Calculations with PET-MAD-S 1.6 in UPET gave the Young's modulus, minimum optical phonon frequency and mean nearest-neighbour distance shown below for 7 crystals of space group C2/c.

| crystal | Young's modulus (GPa) | min. optical phonon at Γ (cm⁻¹) | mean nearest-neighbour distance (Å) |
|---|---|---|---|
| CsReN2F2 | 30.80 | −89.7 | 2.00 |
| Sn3TeSe2 | 56.37 | −52.3 | 2.99 |
| BaTiS4 | 35.63 | 49.8 | 2.33 |
| AlHgW2O8 | 128.17 | 54.2 | 1.88 |
| AlAgW2O8 | 145.84 | 66.6 | 1.87 |
| HfTaVC3 | 377.52 | 72.8 | 2.15 |
| ScAlGaN3 | 383.52 | 148.1 | 2.07 |

Of all entries, ScAlGaN3 has the highest Young's modulus (383.52 GPa). The lowest belongs to CsReN2F2 (30.80 GPa). The minimum optical phonon frequency and the Young's modulus tend to rise together. Where the minimum optical phonon frequency is higher, the Young's modulus is mostly higher. BaTiS4 departs from the tendency relative to Sn3TeSe2: a higher minimum optical phonon frequency (49.8 cm⁻¹ against −52.3 cm⁻¹) with a lower Young's modulus (35.63 GPa against 56.37 GPa). Where the phonon table shows a negative frequency, read it as imaginary. Such a frequency shows that the structure is not stable in this form.